The following table gives the shear modulus and lattice parameter c for 6 crystals of the NiAs type. The values are results of PBE calculations run in the unnamed plane-wave code.

```
crystal,shear modulus (GPa),c (Å)
LaAs,33,7.5983
CdTe,7,7.1385
NbP,64,6.3423
InN,32,5.7058
TaN,214,5.6306
NbC,135,5.3463
```

The data suggest an inverse link between lattice parameter c and shear modulus, in the sense that a lower shear modulus is mostly found together with a larger lattice parameter c. A counterexample is provided by LaAs and CdTe. The former has the larger lattice parameter c, 7.5983 Å as opposed to 7.1385 Å, but the higher shear modulus, 33 GPa as opposed to 7 GPa. The crystals InN and TaN have nearly the same lattice parameter c (5.7058 Å and 5.6306 Å) but clearly different values of shear modulus (32 GPa and 214 GPa). The highest shear modulus in the table belongs to TaN (214 GPa), whereas the lowest shear modulus is found for CdTe (7 GPa).